# Work function and net spin moment per atom of films that contain nickel

Calculations with PBE in SIESTA 5.4.2 give the work function and net spin moment per atom for the 8 films that contain nickel in the table below. We did not relax the structures with the same method: that step had already been done with PBEsol.

```
crystal            crystal structure                    film  work function (eV)  net moment per atom (μB)
Fe5Ni(010)                      Cmmm                   7.8 Å               4.622                      2.25
Fe3Ni2(110)                     C2/m                  11.2 Å               4.329                      1.80
Mn2NiAuSb2(11-20)                R3m                   4.3 Å               4.222                      1.50
FeNi3(100)                      Pmmn                   4.0 Å               4.651                      1.23
CoNiPd(110)                     I4mm                   5.5 Å               4.552                      0.99
NiPd(11-20)                     R-3m                   9.3 Å               4.345                      0.52
MgNiO2(11-20)                   R-3m                   8.9 Å               3.671                      0.44
Ni2CuAg2(100)                      –  8 Å, Cu at the surface               4.578                      0.08
```

If we sort the crystals by work function, their net spin moment per atom follows no clear pattern. The net spin moment per atom is largest for Fe5Ni(010), at 2.25 μB, and smallest for Ni2CuAg2(100), at 0.08 μB.